Results on formation energy, maximum atomic spin moment and degree of spin polarisation near the Fermi level for crystals that contain palladium

The table below lists the formation energy, maximum atomic spin moment and degree of spin polarisation near the Fermi level of 9 crystals that contain palladium, as calculated with PBEsol in Quantum ESPRESSO.

| crystal | structure | formation energy (eV/atom) | max. spin moment of an atom (μB) | degree of spin polarisation (%) |
|---|---|---|---|---|
| Mn2CdPdSb2 | R3m | 0.16 | 4.01 | 37 |
| FePd3 | P4/mmm | −0.09 | 3.10 | 42 |
| Mn2CoNi4Pd | Pmmm | −0.04 | 2.96 | 12 |
| FeNiPd | Imm2 | −0.05 | 2.91 | 58 |
| FePd | WC type | 0.03 | 2.90 | 69 |
| Fe4Co2NiPd | P4mm | 0.00 | 2.84 | 68 |
| MnCo2Ni4Pd | Pmm2 | 0.04 | 2.68 | 32 |
| MnPdSi | P-62m | −0.39 | 2.43 | 26 |
| Co3Cu2Pd | P3m1 | 0.11 | 1.83 | 57 |

Of the crystals in the table, Mn2CdPdSb2 has the highest formation energy, at 0.16 eV/atom, and MnPdSi the lowest, at −0.39 eV/atom. A comparison of degree of spin polarisation near the Fermi level and formation energy across the table reveals no clear trend.